The table below gives the bulk modulus, density and maximum zone-centre phonon frequency without LO shift of 8 crystals that contain cobalt, calculated with PET-OMat-S in UPET.

```
crystal    structure  bulk modulus (GPa)  density (g/cm³)  max. phonon at Γ, no LO shift (cm⁻¹)
Fe2CoPdB4         Pm              249.16             7.78                                763.46
CrFeCo2P2      P-62m              185.65             7.20                                439.15
CoCuAgPt        Pmmm              143.90            12.44                                211.91
TiTaCoRu        Pmmm              206.78            10.94                                265.90
ZnCoF4          Cmmm               98.05             4.56                                483.68
Al3CoNiIr       P4mm              182.58             8.65                                403.23
Co3Ni3Cu2       Pmm2              181.53             9.00                                288.72
Co2NiCu         Pmm2              189.45             9.01                                283.72
```

The values of density span the interval between ZnCoF4, with 4.56 g/cm³, and CoCuAgPt, with 12.44 g/cm³. On the whole, a higher maximum zone-centre phonon frequency without LO shift goes with a lower density. One departure from the tendency involves Fe2CoPdB4 and CrFeCo2P2. Although Fe2CoPdB4 has the higher maximum zone-centre phonon frequency without LO shift of the two, at 763.46 cm⁻¹ against 439.15 cm⁻¹, its density of 7.78 g/cm³ is higher than the 7.20 g/cm³ of CrFeCo2P2.